The values of Fermi velocity, degree of spin polarisation near the Fermi level and net spin moment per atom shown here for 11 crystals of two elements were obtained from calculations with PBE, run in FLEUR. The mean atomic mass depends only on the formula of a crystal and is therefore not part of the calculated results.

| crystal | mean Fermi velocity (×10⁵ m/s) | degree of spin polarisation (%) | mean atomic mass (u) | net moment per atom (μB) |
|---|---|---|---|---|
| AgIr (R-3m) | 3.4 | 12.50 | 150.0 | 0.201 |
| NiPt (I4_1/amd) | 2.5 | 54.09 | 126.9 | 0.521 |
| NiPt (P4/nmm) | 2.8 | 49.78 | 126.9 | 0.469 |
| NiPt (C2/m) | 2.6 | 61.03 | 126.9 | 0.556 |
| TiAu (Pmma) | 3.0 | 26.37 | 122.4 | 0.452 |
| Co2Ir (CdI2 type) | 3.1 | 24.95 | 103.4 | 1.208 |
| DyGa2 (P6/mmm) | 0.5 | 91.83 | 100.6 | 1.588 |
| NdS (rock salt) | 0.4 | 96.30 | 88.2 | 1.864 |
| FeRh (CsCl type) | 3.0 | 79.69 | 79.4 | 2.118 |
| Co3Pd (C2/m) | 3.0 | 72.60 | 70.8 | 1.393 |
| FeNi (I4_1/amd) | 2.7 | 68.86 | 57.3 | 1.668 |

- As a rule, though not without exceptions, the net spin moment per atom is larger for crystals whose degree of spin polarisation near the Fermi level is higher.
- A departure from this pattern is seen for NiPt (I4_1/amd) and Co2Ir. Their degrees of spin polarisation near the Fermi level are 54.09 % and 24.95 %, so NiPt (I4_1/amd) has the higher degree of spin polarisation near the Fermi level, but the net spin moments per atom are 0.521 μB and 1.208 μB, so the net spin moment per atom of NiPt (I4_1/amd) is smaller.
- In degree of spin polarisation near the Fermi level, the table spans from AgIr, at 12.50 %, up to NdS, at 96.30 %.